Below you'll find product of resistivity and mean free path, volume per atom and electron–phonon coupling constant for 7 crystals that contain tantalum. These are calculated values (r2SCAN, run in the unnamed plane-wave code).

| crystal | structure | resistivity × mean free path (×10⁻¹⁶ Ω m²) | volume per atom (Å³) | electron–phonon coupling λ |
|---|---|---|---|---|
| TiTaMo2 | Heusler | 5.00 | 16.191 | 0.810 |
| TiTa2W | Heusler | 4.63 | 17.070 | 1.046 |
| Ta2NbCN2 | Pm | 20.70 | 11.671 | 0.357 |
| Ta2VCN2 | Pm | 18.75 | 10.874 | 0.405 |
| TaMoSi | Fmmm | 11.27 | 15.210 | 0.917 |
| ZrTaC2 | P4/mmm | 10.02 | 11.974 | 0.705 |
| TaNbSi | Fmmm | 19.87 | 16.155 | 0.357 |

TiTa2W has the largest volume per atom in the table (17.070 Å³), and Ta2VCN2 has the smallest volume per atom (10.874 Å³). There is a general tendency for the volume per atom to be smaller where the product of resistivity and mean free path is larger, with some exceptions. TaNbSi and ZrTaC2 go against it. The product of resistivity and mean free path of TaNbSi is larger than that of ZrTaC2 (19.87 ×10⁻¹⁶ Ω m² and 10.02 ×10⁻¹⁶ Ω m²), but the volume per atom of TaNbSi is larger: 16.155 Å³ compared with 11.974 Å³. The 3 crystals that contain carbon have a mean volume per atom of 11.506 Å³. The rest come to 16.157 Å³.